**Electron affinity and ionisation energy for a set of films with (11-20) faces that contain antimony**

Using LDA as implemented in CP2K 2026.2, the electron affinity and ionisation energy of 9 films with (11-20) faces that contain antimony were calculated. The results are shown below. Structural relaxation had been done earlier, with r2SCAN.

<table>
<tr><th>crystal</th><th>crystal structure</th><th>film</th><th>electron affinity (eV)</th><th>ionisation energy (eV)</th></tr>
<tr><td>NaSbO3(11-20)</td><td>R-3</td><td>8.0 Å</td><td>5.22</td><td>7.01</td></tr>
<tr><td>Ga5Sb2As2P(11-20)</td><td>R3m</td><td>6.2 Å</td><td>4.84</td><td>5.07</td></tr>
<tr><td>GaInSb2(11-20)</td><td>R3m</td><td>6.7 Å</td><td>4.69</td><td>4.81</td></tr>
<tr><td>RbSbF6(11-20)</td><td>R-3</td><td>3.9 Å</td><td>4.34</td><td>9.76</td></tr>
<tr><td>CdSiSbN(11-20)</td><td>P3m1</td><td>5.9 Å</td><td>4.27</td><td>5.12</td></tr>
<tr><td>Al3Ga2Sb5(11-20)</td><td>R3m</td><td>8.7 Å</td><td>4.18</td><td>4.90</td></tr>
<tr><td>Ga3In2SbAs4(11-20)</td><td>R3m</td><td>8.4 Å</td><td>4.04</td><td>4.96</td></tr>
<tr><td>CaZrNi2Sb2(11-20)</td><td>R3m</td><td>8.7 Å</td><td>3.81</td><td>4.00</td></tr>
<tr><td>Cs3K2AgSb2(11-20)</td><td>R-3m</td><td>9.3 Å</td><td>2.74</td><td>2.79</td></tr>
</table>

The ionisation energy is highest for RbSbF6(11-20) and lowest for Cs3K2AgSb2(11-20), with values of 9.76 eV and 2.79 eV. In general, the ionisation energy tends to be higher where the electron affinity is larger, though not in every case.

Not every pair follows the pattern. For Ga5Sb2As2P(11-20) and RbSbF6(11-20), the electron affinities are 4.84 eV and 4.34 eV, so Ga5Sb2As2P(11-20) has the larger electron affinity, yet the ionisation energies are 5.07 eV and 9.76 eV, and the ionisation energy of Ga5Sb2As2P(11-20) is the lower one. Although their electron affinities are close (4.34 eV for RbSbF6(11-20), 4.27 eV for CdSiSbN(11-20)), the ionisation energies of RbSbF6(11-20) and CdSiSbN(11-20) differ clearly: 9.76 eV against 5.12 eV.